Calculated values of density of states near the Fermi level and degree of spin polarisation near the Fermi level for 10 crystals that contain palladium follow. Method: optB88-vdW. Program: SIESTA. Before these calculations, each structure was relaxed with PBE. Mean atomic masses follow from the formulas, not from the calculations.

| crystal | structure | mean atomic mass (u) | DOS within 0.2 eV of the Fermi level (states/eV per atom) | degree of spin polarisation (%) |
|---|---|---|---|---|
| CoPd | R-3m | 83 | 1.2 | 77.07 |
| Fe3CoNiPd | P4mm | 65 | 1.1 | 73.42 |
| Co2Ni2PdPt3 | Pmm2 | 116 | 1.5 | 67.36 |
| MnFe3Ni3Pd | P4mm | 63 | 0.8 | 52.87 |
| FePd3 | Cu3Au type | 94 | 0.8 | 47.66 |
| MnCo2Pd | P4mm | 70 | 1.3 | 31.76 |
| FePd4 | R-3m | 96 | 1.2 | 23.65 |
| Sr2PdIrO6 | I4/m | 57 | 0.7 | 9.98 |
| Fe7Pd | Cmmm | 62 | 0.9 | 4.90 |
| Mn3CoNiPd | P4mm | 65 | 0.5 | 4.72 |

- Crystals with a higher mean atomic mass mostly have a higher density of states near the Fermi level.
- FePd3 is an exception: its mean atomic mass is higher than that of Fe3CoNiPd (94 u against 65 u), yet its density of states near the Fermi level is lower (0.8 states/eV per atom against 1.1 states/eV per atom).
- The density of states near the Fermi level ranges from 0.5 states/eV per atom for Mn3CoNiPd to 1.5 states/eV per atom for Co2Ni2PdPt3.